# A survey of crystals of three elements by calculated maximum zone-centre phonon frequency without LO shift, volume per atom and minimum optical phonon frequency

Calculations with CHGNet 0.3.0+D3(BJ) in the chgnet package supply the maximum zone-centre phonon frequency without LO shift, volume per atom and minimum optical phonon frequency of the 11 crystals of three elements gathered in the following table. Only the mean atomic mass was not calculated, since it follows directly from the formula.

| crystal | structure | max. phonon at Γ, no LO shift (cm⁻¹) | volume per atom (Å³) | mean atomic mass (u) | min. optical phonon at Γ (cm⁻¹) |
|---|---|---|---|---|---|
| La4PdO8 | Cmmm | 671.2 | 14.03 | 60.77 | −119 |
| ScAuSn | half-Heusler | 128.0 | 22.03 | 120.21 | 105 |
| In6As5N | P31m | 344.7 | 25.65 | 89.79 | 17 |
| Ga3As2N | I-4m2 | 260.2 | 18.37 | 62.17 | 43 |
| YNiBi | half-Heusler | 137.8 | 22.10 | 118.86 | 102 |
| YPtBi | half-Heusler | 116.1 | 24.75 | 164.32 | 74 |
| CoAgO2 | R-3m | 530.3 | 11.05 | 49.70 | 57 |
| BaTiO3 | R3m | 536.4 | 13.12 | 46.64 | 138 |
| CsPbBr3 | cubic perovskite | 115.0 | 42.20 | 115.96 | −26 |
| Sc2AlN3 | Immm | 543.4 | 10.16 | 26.49 | 188 |
| ZnCdTe2 | P3m1 | 154.5 | 31.15 | 108.25 | 16 |

Across the table, the volume per atom is largest for CsPbBr3 (42.20 Å³) and smallest for Sc2AlN3 (10.16 Å³). Where the maximum zone-centre phonon frequency without LO shift is higher, the volume per atom is usually smaller. For In6As5N, the maximum zone-centre phonon frequency without LO shift of 344.7 cm⁻¹ exceeds the 128.0 cm⁻¹ of ScAuSn, yet its volume per atom is larger, 25.65 Å³ against 22.03 Å³, contrary to the trend. La4PdO8 and CoAgO2 likewise run against the tendency, since La4PdO8 combines a higher maximum zone-centre phonon frequency without LO shift (671.2 cm⁻¹ versus 530.3 cm⁻¹ for CoAgO2) with a volume per atom of 14.03 Å³, which is larger than the 11.05 Å³ found for CoAgO2. The 3 crystals that contain oxygen have a mean volume per atom of 12.73 Å³, the others one of 24.55 Å³. Imaginary phonon frequencies appear in the table with a negative sign. Their presence implies that the structure is not stable in this form.